# Results for crystals that contain niobium: Debye temperature, bulk modulus, longitudinal speed of sound and Young's modulus

You'll find 10 crystals that contain niobium listed below together with their Debye temperature, bulk modulus, longitudinal speed of sound and Young's modulus, each calculated with PET-OMat-S using UPET 0.3.1.

```json
[
  {"crystal": "NbW2Mo", "structure": "Pmmm", "elastic Debye temperature (K)": 353.91, "bulk modulus (GPa)": 254.08, "longitudinal speed of sound (km/s)": 5.3, "Young's modulus (GPa)": 270},
  {"crystal": "NaNbO3", "structure": "R-3", "elastic Debye temperature (K)": 420.43, "bulk modulus (GPa)": 74.54, "longitudinal speed of sound (km/s)": 5.5, "Young's modulus (GPa)": 94},
  {"crystal": "NbMo", "structure": "CsCl type", "elastic Debye temperature (K)": 321.12, "bulk modulus (GPa)": 211.09, "longitudinal speed of sound (km/s)": 5.6, "Young's modulus (GPa)": 154},
  {"crystal": "TaNbSi2", "structure": "Immm", "elastic Debye temperature (K)": 394.36, "bulk modulus (GPa)": 165.16, "longitudinal speed of sound (km/s)": 5.6, "Young's modulus (GPa)": 199},
  {"crystal": "NbCo4Ir2W", "structure": "Amm2", "elastic Debye temperature (K)": 439.73, "bulk modulus (GPa)": 262.45, "longitudinal speed of sound (km/s)": 5.6, "Young's modulus (GPa)": 355},
  {"crystal": "TaNbCo4", "structure": "R-3m", "elastic Debye temperature (K)": 455.90, "bulk modulus (GPa)": 209.96, "longitudinal speed of sound (km/s)": 5.7, "Young's modulus (GPa)": 291},
  {"crystal": "NbVNi4", "structure": "Pmmn", "elastic Debye temperature (K)": 425.56, "bulk modulus (GPa)": 195.69, "longitudinal speed of sound (km/s)": 5.9, "Young's modulus (GPa)": 196},
  {"crystal": "Ca2NbFeO6", "structure": "Pmm2", "elastic Debye temperature (K)": 448.41, "bulk modulus (GPa)": 94.79, "longitudinal speed of sound (km/s)": 6.0, "Young's modulus (GPa)": 109},
  {"crystal": "HfNb3O8", "structure": "C2/m", "elastic Debye temperature (K)": 512.86, "bulk modulus (GPa)": 210.25, "longitudinal speed of sound (km/s)": 7.0, "Young's modulus (GPa)": 220},
  {"crystal": "Nb4C4N", "structure": "Cm", "elastic Debye temperature (K)": 677.01, "bulk modulus (GPa)": 225.98, "longitudinal speed of sound (km/s)": 8.0, "Young's modulus (GPa)": 362}
]
```

On the whole, crystals with a higher bulk modulus also have a higher Young's modulus, though not without exceptions. The trend breaks down for NbMo and TaNbSi2. Although NbMo has the higher bulk modulus of the two (211.09 GPa and 165.16 GPa), its Young's modulus is lower than that of TaNbSi2 (154 GPa and 199 GPa).

The bulk modulus is highest for NbCo4Ir2W, at 262.45 GPa, and lowest for NaNbO3, at 74.54 GPa. Although NbMo and TaNbCo4 share nearly the same bulk modulus, 211.09 GPa against 209.96 GPa, the Young's modulus of NbMo is 154 GPa and that of TaNbCo4 is 291 GPa, a clear difference. The 3 crystals that contain oxygen have a mean bulk modulus of 126.53 GPa, compared with 217.77 GPa for the rest.